### Calculated volume per atom and density for crystals of space group P-6m2

This table covers 7 crystals of space group P-6m2. Listed are volume per atom and density, calculated at the vdW-DF-C09 level with SIESTA. Mean atomic mass is taken from the formula and is not an output of the calculations.

| crystal | volume per atom (Å³) | density (g/cm³) | mean atomic mass (u) |
|---|---|---|---|
| YZrHf2 | 23.5 | 9.480 | 134.3 |
| TiTa | 17.5 | 10.886 | 114.4 |
| GaInTe2 | 32.7 | 5.577 | 109.9 |
| Al2CuPt | 14.4 | 9.018 | 78.1 |
| Fe3Ni3Sn2 | 13.0 | 9.303 | 72.6 |
| Mn3Fe3Sn2 | 13.3 | 8.893 | 71.2 |
| BN | 8.4 | 2.443 | 12.4 |

Density is highest for TiTa (10.886 g/cm³) and lowest for BN (2.443 g/cm³). In most pairs of crystals, the one with the higher density also has the higher mean atomic mass. An exception: Fe3Ni3Sn2 has a density of 9.303 g/cm³ against 5.577 g/cm³ for GaInTe2, so the higher value, but a mean atomic mass of 72.6 u against 109.9 u, which is lower. GaInTe2 is less dense than Fe3Ni3Sn2 despite its heavier atoms. Each atom of GaInTe2 occupies 32.7 Å³, compared with 13.0 Å³ for Fe3Ni3Sn2, and that accounts for the difference. A similar density does not mean a similar mean atomic mass: YZrHf2 and Fe3Ni3Sn2 have 9.480 g/cm³ and 9.303 g/cm³, but 134.3 u and 72.6 u.